## Point defects in crystals that contain oxygen: change in volume per atom and maximum gap near the Fermi level

We ran HSE06 calculations in the unnamed code on 15 point defects in crystals that contain oxygen, and what you see in the table are the resulting change in volume per atom and maximum gap near the Fermi level.

| crystal | crystal structure | defect | change in volume (%) | max. gap near the Fermi level (eV) |
|---|---|---|---|---|
| LiNbO2 | P6_3/mmc | 6.25% Se | 8.41 | 2.1 |
| ZrO2 | P2_1/c | 12.5% Ru | -0.95 | 2.1 |
| SrO2 | Cmcm | 12.5% Ba | 2.69 | 4.4 |
| BaGeB2O6 | R-3 | S-doped, cell of 40 atoms | 3.35 | 5.0 |
| Cd2SnO4 | Pbam | Al-doped, cell of 28 atoms | -2.59 | 1.6 |
| MgWO4 | P2/c | Ag-doped, cell of 24 atoms | 3.72 | 2.0 |
| BaNi2As2O8 | R-3 | Ir-doped, cell of 52 atoms | 0.75 | 2.5 |
| Al2O3 | R-3c | Ru-doped, cell of 70 atoms | 1.06 | 2.6 |
| LaCO | C2/m | Ti-doped, cell of 24 atoms | -6.65 | 3.1 |
| PbTiO3 | P4mm | Si-doped, cell of 30 atoms | 6.96 | 0.9 |
| La2MgHfO6 | P2_1/c | N-doped, cell of 40 atoms | 0.46 | 3.1 |
| LiH3C3N3ClO3 | R3m | Se-doped, cell of 56 atoms | 3.60 | 2.7 |
| Bi2SeO2 | I4/mmm | S-doped, cell of 25 atoms | -0.95 | 1.2 |
| La2MgGeO6 | R-3 | Si-doped, cell of 40 atoms | -1.45 | 6.0 |
| CdSiSnO5 | C2/c | Ga-doped, cell of 32 atoms | 1.76 | 2.4 |

Change in volume per atom and maximum gap near the Fermi level don't seem to be connected in any clear way for these crystals.